Data for crystals that contain vanadium: Debye temperature, bulk modulus, volume per atom and density

Values of Debye temperature, bulk modulus, volume per atom and density are given for 11 crystals that contain vanadium. They were obtained from PET-MAD-S 1.6+D3(BJ) calculations run in UPET. Calculations of this kind do not show whether all of these crystals can be made. Some of them exist only on paper.

```
crystal,elastic Debye temperature (K),bulk modulus (GPa),volume per atom (Å³),density (g/cm³)
V2AuSbO7 (C2),277.92,35.7,14.3,5.631
VAgO3 (Fd-3m),367.35,153.1,11.8,5.803
SrV2O6 (Fm-3m),791.06,208.9,11.5,4.587
V2CdO6 (Fm-3m),660.70,222.0,11.2,5.114
TaNb2VO10 (P1),434.61,131.1,13.3,5.134
VAlC2 (R3m),631.88,173.8,11.6,3.637
V2AlBiO8 (P-1),415.39,92.3,11.2,5.772
Li2VBiO6 (R3),488.05,114.9,10.1,6.053
V4AlGaBi2O16 (P1),399.80,91.0,11.3,5.966
TaVCdO6 (P-1),401.21,113.5,12.4,6.555
NbVO5 (Pmn2_1),447.11,116.4,13.0,4.072
```

Of the crystals listed, SrV2O6 has the highest Debye temperature (791.06 K) and V2AuSbO7 the lowest (277.92 K). A higher Debye temperature mostly goes with a higher bulk modulus in these crystals. A deviation: V2AlBiO8 has Debye temperature 415.39 K and bulk modulus 92.3 GPa, while VAgO3 has Debye temperature 367.35 K and bulk modulus 153.1 GPa. Although the Debye temperature of V2AlBiO8 is higher, its bulk modulus is lower. Comparison of Li2VBiO6 with TaNb2VO10 gives a further exception. For Debye temperature, Li2VBiO6 gives 488.05 K and TaNb2VO10 gives 434.61 K, so Li2VBiO6 has the higher Debye temperature. For bulk modulus, Li2VBiO6 gives 114.9 GPa and TaNb2VO10 gives 131.1 GPa, so the bulk modulus of Li2VBiO6 is lower.